### Table of net spin moments per atom for crystals of the CsCl type

With PBE in PySCF 2.15.1, we calculate the net spin moments per atom of 9 crystals of the CsCl type and list them below. The formula gives the mean atomic mass directly, independent of the calculations.

\begin{tabular}{lrr}
\hline
crystal & mean atomic mass (u) & net moment per atom (μB) \\
\hline
CoSi & 43.5 & 0.35 \\
FeMo & 75.9 & 1.00 \\
VRu & 76.0 & 0.00 \\
FeRh & 79.4 & 2.14 \\
CoPd & 82.7 & 1.16 \\
TmMg & 96.6 & 0.77 \\
TmCd & 140.7 & 0.78 \\
TmAu & 182.9 & 0.67 \\
TmHg & 184.8 & 0.78 \\
\hline
\end{tabular}

The net spin moment per atom does not follow the mean atomic mass in any clear way across these crystals. The mean atomic mass hardly separates FeMo (75.9 u) from VRu (76.0 u), but the net spin moment per atom does, with 1.00 μB against 0.00 μB. The net spin moment per atom is largest for FeRh and smallest for VRu: 2.14 μB against 0.00 μB.